Here you will find 9 films that contain iron, each with its mean nearest-neighbour distance and surface energy as calculated in LAMMPS 22 Jul 2025 at the MEAM level.

| crystal | crystal structure | film | mean nearest-neighbour distance (Å) | surface energy (J/m²) |
|---|---|---|---|---|
| Fe3Pd(111) | Cu3Au type | 8.5 Å | 2.5728 | 1.98 |
| FePd3(111) | Cu3Au type | 6.7 Å | 2.6981 | 1.78 |
| MnFe2Ni9(0001) | P-3m1 | 6.1 Å | 2.4799 | 1.82 |
| FeCo4(001) | Immm | 18.9 Å | 2.4501 | 2.06 |
| FeCo3(111) | Cu3Au type | 8.0 Å | 2.4552 | 2.12 |
| Fe3Co(010) | Cmmm | 7.9 Å | 2.4298 | 2.29 |
| FePd(10-10) | R-3m | 5.4 Å | 2.5787 | 1.96 |
| MnFe6(100) | C2/m | 4.4 Å | 2.4765 | 2.39 |
| FeCo8Ni3(10-10) | P-31m | 3.7 Å | 2.3551 | 2.11 |

Looking at the surface energy, FePd3(111) is at the low end of the table with 1.78 J/m² and MnFe6(100) at the high end with 2.39 J/m². A larger mean nearest-neighbour distance tends to come with a lower surface energy in this table.

MnFe6(100) does not fit this tendency. Its mean nearest-neighbour distance is larger than that of FeCo8Ni3(10-10) (2.4765 Å against 2.3551 Å), yet its surface energy is higher (2.39 J/m² against 2.11 J/m²). MnFe2Ni9(0001) and MnFe6(100) have nearly the same mean nearest-neighbour distance (2.4799 Å and 2.4765 Å) but clearly different surface energies (1.82 J/m² and 2.39 J/m²).